For 10 point defects in crystals that contain oxygen, the table gives the maximum atomic spin moment and maximum gap near the Fermi level as calculated with r2SCAN in VASP 6.6.1. The calculations start from structures relaxed with LDA.

| crystal | crystal structure | defect | max. spin moment of an atom (μB) | max. gap near the Fermi level (eV) |
|---|---|---|---|---|
| KLiMnO2 | C2/m | O vacancy (5-fold site), cell of 29 atoms | 4.4 | 0.98 |
| Li2MnO3 | C2/m | Mn-on-Li antisite (site 2 of 3), cell of 36 atoms | 3.8 | 0.97 |
| GeO2 | P3_221 | Ge vacancy, cell of 26 atoms | 0.9 | 1.39 |
| NbBO4 | I4_1/amd | W-doped, cell of 36 atoms | 0.8 | 2.41 |
| SiGeSn2O8 | Cmm2 | Sn vacancy (site 1 of 2), cell of 23 atoms | 0.5 | 1.99 |
| AlGa2InO6 | R3 | In vacancy, cell of 39 atoms | 0.5 | 3.37 |
| NaCNO | R3m | Hg-doped, cell of 32 atoms | 0.4 | 1.95 |
| MgZnO2 | P-4m2 | Ag-doped, cell of 32 atoms | 0.3 | 1.46 |
| SiGeN2O | Cc | 16.7% Al | 0.2 | 4.44 |
| ZrGeO4 | I-4m2 | Sc-doped, cell of 30 atoms | 0.1 | 3.79 |

The largest maximum gap near the Fermi level belongs to SiGeN2O with 16.7% Al, with 4.44 eV. At the other end, the maximum gap near the Fermi level of the Mn-on-Li antisite in Li2MnO3 is smallest, with 0.97 eV. In most cases, the crystal with the larger maximum gap near the Fermi level has the smaller maximum atomic spin moment. The tendency does not hold for W-doped NbBO4 and Ag-doped MgZnO2. With a maximum gap near the Fermi level of 2.41 eV, W-doped NbBO4 exceeds Ag-doped MgZnO2 (1.46 eV) in this respect, but its maximum atomic spin moment of 0.8 μB is larger than that of Ag-doped MgZnO2, which is 0.3 μB. The 4 crystals that contain germanium have a mean maximum gap near the Fermi level of 2.90 eV, and the others one of 1.86 eV.